We collect here the Young's modulus, volume per atom and elastic constant C11 of 17 crystals of four elements. PET-OMat-S calculations in UPET provide every value.

```json
[
  {"crystal": "CsFeMoP2", "structure": "I-4m2", "Young's modulus (GPa)": 38, "volume per atom (Å³)": 23.1, "C11 (GPa)": 46.4},
  {"crystal": "Ga2BAsP2", "structure": "I-4m2", "Young's modulus (GPa)": 136, "volume per atom (Å³)": 18.3, "C11 (GPa)": 168.7},
  {"crystal": "Ta2CrMoN4", "structure": "P3m1", "Young's modulus (GPa)": 86, "volume per atom (Å³)": 12.2, "C11 (GPa)": 251.1},
  {"crystal": "LuCo2GeSn", "structure": "I4mm", "Young's modulus (GPa)": 125, "volume per atom (Å³)": 17.3, "C11 (GPa)": 156.3},
  {"crystal": "Ti4WCN4", "structure": "P3m1", "Young's modulus (GPa)": 380, "volume per atom (Å³)": 10.1, "C11 (GPa)": 510.5},
  {"crystal": "Co3GeSnS2", "structure": "R-3m", "Young's modulus (GPa)": 152, "volume per atom (Å³)": 14.8, "C11 (GPa)": 168.5},
  {"crystal": "AlAgHg2S4", "structure": "I-42m", "Young's modulus (GPa)": 50, "volume per atom (Å³)": 24.2, "C11 (GPa)": 71.2},
  {"crystal": "InSbAsN", "structure": "P3m1", "Young's modulus (GPa)": 32, "volume per atom (Å³)": 23.4, "C11 (GPa)": 76.9},
  {"crystal": "YTaP2Cl2", "structure": "R-3m", "Young's modulus (GPa)": 45, "volume per atom (Å³)": 21.9, "C11 (GPa)": 93.3},
  {"crystal": "Al4HgAs4Se", "structure": "R3m", "Young's modulus (GPa)": 86, "volume per atom (Å³)": 24.7, "C11 (GPa)": 110.6},
  {"crystal": "SrLaFe2O5", "structure": "P4/mmm", "Young's modulus (GPa)": 130, "volume per atom (Å³)": 13.6, "C11 (GPa)": 196.0},
  {"crystal": "CoPtRuSi6", "structure": "I4mm", "Young's modulus (GPa)": 110, "volume per atom (Å³)": 14.8, "C11 (GPa)": 212.8},
  {"crystal": "Mg5TeSe2S2", "structure": "R3m", "Young's modulus (GPa)": 42, "volume per atom (Å³)": 26.7, "C11 (GPa)": 66.7},
  {"crystal": "TiTaNb2N4", "structure": "P4/mmm", "Young's modulus (GPa)": 263, "volume per atom (Å³)": 10.7, "C11 (GPa)": 422.2},
  {"crystal": "Mn2Fe2Ni3Pd", "structure": "P4mm", "Young's modulus (GPa)": 171, "volume per atom (Å³)": 12.4, "C11 (GPa)": 248.2},
  {"crystal": "CuRhSbAs", "structure": "P3m1", "Young's modulus (GPa)": 52, "volume per atom (Å³)": 18.2, "C11 (GPa)": 129.6},
  {"crystal": "Mn2FeCuSb2", "structure": "R3m", "Young's modulus (GPa)": 104, "volume per atom (Å³)": 17.7, "C11 (GPa)": 145.3}
]
```

Mg5TeSe2S2 has the largest volume per atom in the table, 26.7 Å³, and Ti4WCN4 the smallest, 10.1 Å³. As a rule, the crystals with the higher elastic constant C11 show the smaller volume per atom. One exception involves Al4HgAs4Se and CsFeMoP2. Although Al4HgAs4Se has the higher elastic constant C11, with 110.6 GPa against 46.4 GPa, its volume per atom of 24.7 Å³ is larger than that of CsFeMoP2, 23.1 Å³. The comparison of Ga2BAsP2 with LuCo2GeSn gives a further counterexample. Here Ga2BAsP2 has the higher elastic constant C11 (168.7 GPa against 156.3 GPa), and its volume per atom nonetheless is larger (18.3 Å³ against 17.3 Å³). The 4 crystals that contain nitrogen have a mean volume per atom of 14.1 Å³, the others one of 19.1 Å³.